**Films that contain oxygen: band gap and mean nearest-neighbour distance**

The table lists band gap and mean nearest-neighbour distance for 16 films that contain oxygen, calculated with PBE in SIESTA.

| crystal | crystal structure | film | band gap (eV) | mean nearest-neighbour distance (Å) |
|---|---|---|---|---|
| VO2(100) | P4_2/mnm | 4.5 Å | 0.000 | 1.7963 |
| Si4SeO7(110) | – | 12 Å, Se at the surface | 0.000 | 1.8228 |
| CuO(101) | P4_2/mmc | 5.0 Å | 0.000 | 1.8725 |
| Ti2O3(10-11) | R-3c | 8.3 Å | 0.000 | 1.9221 |
| ZnO(11-20) | wurtzite | 4.9 Å | 1.890 | 1.9288 |
| Li2CuO2(010) | Immm | 7.4 Å | 0.000 | 1.9370 |
| MgZn3O4(010) | Amm2 | 4.0 Å | 0.000 | 1.9378 |
| Ti4SO7(110) | – | 13 Å, S at the surface | 0.000 | 1.9408 |
| IrO2(100) | rutile | 9.0 Å | 0.000 | 1.9658 |
| PtIrO4(010) | Cmmm | 6.5 Å | 0.000 | 1.9845 |
| Ir5Se2O8(100) | – | 11 Å, Se at the surface | 0.000 | 2.0277 |
| HfO2(100) | P4_2/nmc | 9.0 Å | 3.189 | 2.0645 |
| Sc2BiBrO4(101) | P4/mmm | 3.6 Å | 2.290 | 2.1120 |
| Na2PtO2(010) | Immm | 7.0 Å | 0.000 | 2.1505 |
| Ba2CuO3(001) | Immm | 19.4 Å | 0.000 | 2.2297 |
| Ag2O(11-20) | CdI2 type | 12.8 Å | 0.000 | 2.2969 |

Ag2O(11-20) has the largest mean nearest-neighbour distance in the table, 2.2969 Å, and VO2(100) the smallest, 1.7963 Å. Sorting by the mean nearest-neighbour distance leaves the band gap without a clear pattern. Ti2O3(10-11) and ZnO(11-20) match in mean nearest-neighbour distance (1.9221 Å against 1.9288 Å) but not in band gap (0.000 eV against 1.890 eV).